**Computed mean nearest-neighbour distance and surface energy for films with (110) faces that contain phosphorus**

Here are the mean nearest-neighbour distance and surface energy I calculated for 9 films with (110) faces that contain phosphorus, using PET-OMAD-S as implemented in UPET.

| crystal | crystal structure | film | mean nearest-neighbour distance (Å) | surface energy (J/m²) |
|---|---|---|---|---|
| CuPN2(110) | I-42d | 7.7 Å | 1.711 | 1.58 |
| Al3PN2(110) | Cmc2_1 | 5.0 Å | 1.923 | 1.28 |
| Li3PSe2S2(110) | Fmm2 | 5.8 Å | 2.207 | 0.28 |
| GaP(110) | zinc blende | 17.3 Å | 2.340 | 0.88 |
| AlP(110) | zinc blende | 11.6 Å | 2.343 | 1.02 |
| LiZnP(110) | half-Heusler | 6.1 Å | 2.408 | 0.73 |
| TaP(110) | I4_1md | 8.3 Å | 2.468 | 2.55 |
| TaNbP2(110) | Pmm2 | 10.5 Å | 2.471 | 2.48 |
| YPbPSe(110) | P4/mmm | 11.8 Å | 2.816 | 0.39 |

The mean nearest-neighbour distance ranges from 1.711 Å for CuPN2(110) up to 2.816 Å for YPbPSe(110). Between the surface energy and the mean nearest-neighbour distance I can see no clear relation in this table.